The table below lists the minimum direct gap, mean nearest-neighbour distance and density of 8 crystals of two elements, calculated with r2SCAN+D3(BJ) in GPAW.

```
crystal  structure  minimum direct gap (eV)  mean nearest-neighbour distance (Å)  density (g/cm³)
GeO2        P6_322                      4.1                               1.7388             3.34
As2O3         Fdd2                      3.9                               1.7873             3.88
GeC       wurtzite                      3.4                               1.9710             5.94
ZnS       wurtzite                      2.9                               2.3173             4.22
GeBr4        P-43m                      2.7                               2.2840             3.64
InSe          Pnnm                      1.6                               2.6387             6.12
WSe2      P6_3/mmc                      1.6                               2.5282             9.24
SnS2      P6_3/mmc                      0.6                               2.6085             4.47
```

- The minimum direct gap is largest for GeO2 and smallest for SnS2, at 4.1 eV and 0.6 eV respectively.
- As a rule, though not without exception, a crystal with a larger mean nearest-neighbour distance has a smaller minimum direct gap.
- Compare ZnS and GeBr4: the mean nearest-neighbour distance is 2.3173 Å for ZnS and 2.2840 Å for GeBr4, so ZnS has the larger mean nearest-neighbour distance. Its minimum direct gap, however, is larger: 2.9 eV against 2.7 eV.
- The 3 crystals that contain germanium have a mean minimum direct gap of 3.4 eV. The others have a mean of 2.1 eV.